Listed below are 12 crystals of space group C2 together with their density of states near the Fermi level, mean nearest-neighbour distance and lattice parameter c. All values were obtained from r2SCAN+rVV10 calculations performed in the unnamed code.

```
crystal     DOS within 0.2 eV of the Fermi level (states/eV per atom)  mean nearest-neighbour distance (Å)   c (Å)
AuPd5C2                                                         0.309                               2.0624  5.5326
AuPtSn6Bi2                                                      0.388                               2.8291  6.5191
AuPdSn6Bi2                                                      0.408                               2.8272  6.5205
NiPd5C2                                                         0.420                               1.9807  5.5696
NiAuSn6Bi2                                                      0.428                               2.7428  6.4737
CuAuSn6Bi2                                                      0.439                               2.7999  6.4924
AgAuSn6Bi2                                                      0.449                               2.8994  6.5840
ZrNiSi2Ge2                                                      0.474                               2.5682  5.0660
ZrPdSi2Ge2                                                      0.479                               2.6417  5.2649
ZrPtSi2Ge2                                                      0.480                               2.6134  5.2622
CoPd5C2                                                         0.490                               1.9635  5.6303
ZrCoSi2Ge2                                                      0.586                               2.5712  5.0286
```

The lattice parameter c ranges from 5.0286 Å for ZrCoSi2Ge2 to 6.5840 Å for AgAuSn6Bi2. Crystals with a larger mean nearest-neighbour distance tend to have a larger lattice parameter c as well, although the relation is not strict.

The tendency does not hold for ZrPtSi2Ge2 and CoPd5C2. Although the mean nearest-neighbour distance of ZrPtSi2Ge2 is larger (2.6134 Å compared with 1.9635 Å), its lattice parameter c, 5.2622 Å, is smaller than that of CoPd5C2, 5.6303 Å. A further exception concerns ZrCoSi2Ge2 and NiPd5C2. ZrCoSi2Ge2 has the larger mean nearest-neighbour distance (2.5712 Å against 1.9807 Å), yet its lattice parameter c is smaller (5.0286 Å against 5.5696 Å).